Calculations with r2SCAN, performed in the unnamed plane-wave code, yield the band gap and volume per atom of the 14 crystals that contain indium listed below. The column of mean atomic masses does not derive from the calculations. It follows from the composition given by the formula.

```
crystal            band gap (eV)  mean atomic mass (u)  volume per atom (Å³)
Al2InSb3 (Cm)               1.17                 89.01                  31.2
Al3In3SbAs4P (Cm)           1.12                 73.15                  26.1
InAgTeSe (P1)               0.00                107.32                  25.0
In2S3 (P-3m1)               1.14                 65.16                  23.6
Ga3InSbP3 (Pmm2)            0.46                 67.33                  23.5
InAu2Sb (P-6m2)             0.00                157.63                  22.9
GaIn2Ag3S6 (C2/m)           1.38                 67.94                  22.8
Mg2InCuS4 (I-42m)           1.53                 44.40                  21.9
InAgAu2Sn2 (Immm)           0.00                142.34                  21.7
InCuAuSb (P3m1)             0.00                124.27                  20.7
In3Cu2Ag5 (Pm)              0.00                101.09                  18.5
InAg2Au (P4/mmm)            0.00                131.88                  18.4
Y2Sc3In3N8 (Pmm2)           1.46                 48.07                  12.7
AlGa6InN8 (Pm)              1.91                 42.01                  11.7
```

- Of the crystals listed, 4 contain gold. Their mean band gap is 0.00 eV, while that of the others is 1.02 eV.
- Crystals with a larger band gap tend to have a lower mean atomic mass.
- A counterexample is provided by Al2InSb3 and Ga3InSbP3. The band gap is 1.17 eV for Al2InSb3 and 0.46 eV for Ga3InSbP3, so that of Al2InSb3 is larger. The mean atomic mass is 89.01 u for Al2InSb3 and 67.33 u for Ga3InSbP3, so that of Al2InSb3 is higher.